**Mean nearest-neighbour distance, net spin moment per atom and density of states near the Fermi level in a set of crystals that contain palladium**

Calculations with PBEsol, performed in VASP 6.6.1, provide the mean nearest-neighbour distance, net spin moment per atom and density of states near the Fermi level of the 10 crystals that contain palladium tabulated below.

| crystal | structure | mean nearest-neighbour distance (Å) | net moment per atom (μB) | DOS within 0.2 eV of the Fermi level (states/eV per atom) |
|---|---|---|---|---|
| Ni3Pd2 | C2/m | 2.51 | 0.5 | 1.6 |
| MnPd6Pt | P4/mmm | 2.72 | 0.6 | 1.5 |
| Ni6Pd | Immm | 2.43 | 0.6 | 1.6 |
| Co2Pd5Pt | Pm | 2.60 | 0.7 | 1.1 |
| MnNi6Pd | P4/mmm | 2.48 | 0.8 | 1.5 |
| Co2Ni3Pd | P3m1 | 2.44 | 0.9 | 1.2 |
| Fe2Ni2Pd3Pt | Pmm2 | 2.58 | 1.1 | 0.9 |
| Mn2AgPdAs2 | P-4m2 | 2.56 | 1.3 | 0.6 |
| Co3Pd | R-3m | 2.46 | 1.4 | 1.1 |
| Fe4Pd | Fmmm | 2.42 | 2.0 | 1.0 |

The largest net spin moment per atom in the table belongs to Fe4Pd (2.0 μB), whereas the smallest net spin moment per atom is found for Ni3Pd2 (0.5 μB). In general, the density of states near the Fermi level is lower where the net spin moment per atom is larger. A counterexample is provided by Co3Pd and Fe2Ni2Pd3Pt. The former has the larger net spin moment per atom, 1.4 μB as opposed to 1.1 μB, but the higher density of states near the Fermi level, 1.1 states/eV per atom as opposed to 0.9 states/eV per atom. Averaged over the 5 crystals that contain nickel, the net spin moment per atom is 0.8 μB. The average for the other crystals is 1.2 μB.